## Computed lattice parameter a and density across crystals with the cubic perovskite structure

This page gives calculated lattice parameter a and density for 12 crystals with the cubic perovskite structure. The calculations were done in SevenNet at the SevenNet-l3i5+D3(BJ) level. Unlike the other columns, the mean atomic mass needs no calculation beyond the formula.

```json
[
  {"crystal": "CsCdCl3", "mean atomic mass (u)": 70.33, "a (Å)": 5.269, "density (g/cm³)": 3.993},
  {"crystal": "KCdF3", "mean atomic mass (u)": 41.70, "a (Å)": 4.439, "density (g/cm³)": 3.959},
  {"crystal": "SrZrO3", "mean atomic mass (u)": 45.37, "a (Å)": 4.175, "density (g/cm³)": 5.177},
  {"crystal": "BaSnO3", "mean atomic mass (u)": 60.81, "a (Å)": 4.162, "density (g/cm³)": 7.003},
  {"crystal": "SrHfO3", "mean atomic mass (u)": 62.82, "a (Å)": 4.119, "density (g/cm³)": 7.463},
  {"crystal": "CaSnO3", "mean atomic mass (u)": 41.36, "a (Å)": 4.042, "density (g/cm³)": 5.201},
  {"crystal": "KMgF3", "mean atomic mass (u)": 24.08, "a (Å)": 4.015, "density (g/cm³)": 3.090},
  {"crystal": "BaTiO3", "mean atomic mass (u)": 46.64, "a (Å)": 4.008, "density (g/cm³)": 6.014},
  {"crystal": "PbTiO3", "mean atomic mass (u)": 60.61, "a (Å)": 3.945, "density (g/cm³)": 8.199},
  {"crystal": "SrTiO3", "mean atomic mass (u)": 36.70, "a (Å)": 3.917, "density (g/cm³)": 5.071},
  {"crystal": "CaTiO3", "mean atomic mass (u)": 27.19, "a (Å)": 3.862, "density (g/cm³)": 3.918},
  {"crystal": "MgTiO3", "mean atomic mass (u)": 24.03, "a (Å)": 3.819, "density (g/cm³)": 3.582}
]
```

In terms of lattice parameter a, MgTiO3 sits at the low end with 3.819 Å and CsCdCl3 at the high end with 5.269 Å. There is a rough trend that the mean atomic mass is higher where the lattice parameter a is larger.

KCdF3 and SrHfO3 do not follow this. The lattice parameter a of KCdF3 is larger (4.439 Å versus 4.119 Å), but its mean atomic mass of 41.70 u is lower than the 62.82 u of SrHfO3. CaSnO3 and PbTiO3 also go against the trend: the lattice parameter a of CaSnO3 is larger (4.042 Å against 3.945 Å), yet its mean atomic mass is lower (41.36 u against 60.61 u). With a lattice parameter a of 3.945 Å for PbTiO3 and 3.917 Å for SrTiO3, the two are almost equal there, yet the mean atomic mass is 60.61 u against 36.70 u. The 9 crystals that contain oxygen have a mean lattice parameter a of 4.005 Å, the others one of 4.574 Å. The lattice parameter a shows no steady trend as we step down the group: SrTiO3 3.917 Å, SrZrO3 4.175 Å, SrHfO3 4.119 Å.